# Table: elastic constant C44 and transverse speed of sound of crystals that contain gallium

Runs in VASP with PBE gave the elastic constant C44 and transverse speed of sound of the 8 crystals that contain gallium listed in the table. The column for mean atomic mass came from the chemical formula alone, not from any calculation.

| crystal | C44 (GPa) | mean atomic mass (u) | transverse speed of sound (km/s) |
|---|---|---|---|
| AlGa2N3 (P-3m1) | 129.22 | 35 | 5.0 |
| Sr2GaSbO6 (P4/mmm) | 84.90 | 46 | 3.9 |
| GaCd2Ni3 (P4/mmm) | 73.71 | 78 | 2.2 |
| LuAlGa2O6 (R3) | 73.11 | 44 | 3.4 |
| Sc2GaInO6 (R3) | 67.81 | 37 | 3.7 |
| GaSb (zinc blende) | 35.84 | 96 | 2.3 |
| Ga2InCuO4 (P-6m2) | 34.62 | 48 | 3.1 |
| Al2GaSb2As (P3m1) | 28.05 | 74 | 2.7 |

- A higher mean atomic mass tended to go with a lower transverse speed of sound in this table.
- One case ran the other way: Sr2GaSbO6, with the higher mean atomic mass (46 u against 44 u for LuAlGa2O6), had a transverse speed of sound of 3.9 km/s, higher than the 3.4 km/s of LuAlGa2O6.
- The highest transverse speed of sound in the table was found for AlGa2N3, at 5.0 km/s. The lowest transverse speed of sound was that of GaCd2Ni3, at 2.2 km/s.

Some of these crystals exist only on paper. Calculations of this kind gave no indication whether all of them can be made.